Crystals that contain hafnium: mean nearest-neighbour distance, longitudinal speed of sound and shear modulus

For 12 crystals that contain hafnium I calculated the mean nearest-neighbour distance, longitudinal speed of sound and shear modulus with PET-OMat-S, using UPET, and collected the results below.

```
crystal            structure  mean nearest-neighbour distance (Å)  longitudinal speed of sound (km/s)  shear modulus (GPa)
Hf2Nb2AlN5            I4/mmm                                2.145                                6.96                  149
Hf3VO8                  Cmmm                                2.146                                6.51                  107
HfTiNbN3                Imm2                                2.175                                6.85                  125
Hf2VCN2                 Imm2                                2.182                                6.30                  148
ZrHfN2                  Fdd2                                2.270                                6.41                  142
HfVCo4Si4               Cmmm                                2.342                                6.32                   85
HfNiRu2Si4                Pm                                2.369                                5.53                   60
HfMn3Fe3Si4Ge2            P1                                2.434                                6.16                  100
HfVW2Si4                  Pm                                2.494                                5.55                   90
BaHfCCl                  R3m                                2.552                                4.09                   40
Hf3Ru3BiP2               P-6                                2.587                                4.49                   63
HfPtSi          half-Heusler                                2.638                                4.84                   74
```

- HfPtSi has the largest mean nearest-neighbour distance in the table at 2.638 Å, and Hf2Nb2AlN5 the smallest at 2.145 Å.
- As a rule, though with exceptions, the mean nearest-neighbour distance is smaller where the longitudinal speed of sound is higher.
- HfPtSi and BaHfCCl go against this. HfPtSi has the higher longitudinal speed of sound of the two (4.84 km/s against 4.09 km/s), yet its mean nearest-neighbour distance is larger: 2.638 Å against 2.552 Å.